The table below gives the formation energy, effective hole mass and lattice parameter b of 9 crystals of space group P-1, as calculated with LDA in VASP. Unlike the other columns, the mean atomic mass follows from the formula and not from the calculations.

```
crystal      formation energy (eV/atom)  hole mass (mₑ)  b (Å)  mean atomic mass (u)
Sn3Se2S4                        -0.4681           0.619   6.40                  71.4
VCdBiO6                         -1.7129           1.471   6.79                  52.0
HfGeSn2O8                       -2.4920           1.534   5.58                  51.4
HfSiGePbO8                      -2.4586           1.623   5.48                  51.2
Ca4Hf3SnO12                     -3.5466           0.979   5.66                  50.3
HfGe2SnO8                       -2.4930           1.568   5.44                  47.5
HfSiGeSnO8                      -2.7005           1.484   5.42                  43.8
ZrHfSiGeO8                      -3.1213           1.677   5.45                  41.5
KLi4TaO5                        -2.6095           1.978   5.80                  29.8
```

The formation energy is highest for Sn3Se2S4 (-0.4681 eV/atom) and lowest for Ca4Hf3SnO12 (-3.5466 eV/atom). A tendency can be seen for the mean atomic mass to be higher where the formation energy is higher.

Against this tendency, KLi4TaO5 has a higher formation energy than Ca4Hf3SnO12 (-2.6095 eV/atom against -3.5466 eV/atom) and still a lower mean atomic mass (29.8 u against 50.3 u). The 6 crystals that contain hafnium have a mean formation energy of -2.8020 eV/atom, and the others one of -1.5968 eV/atom.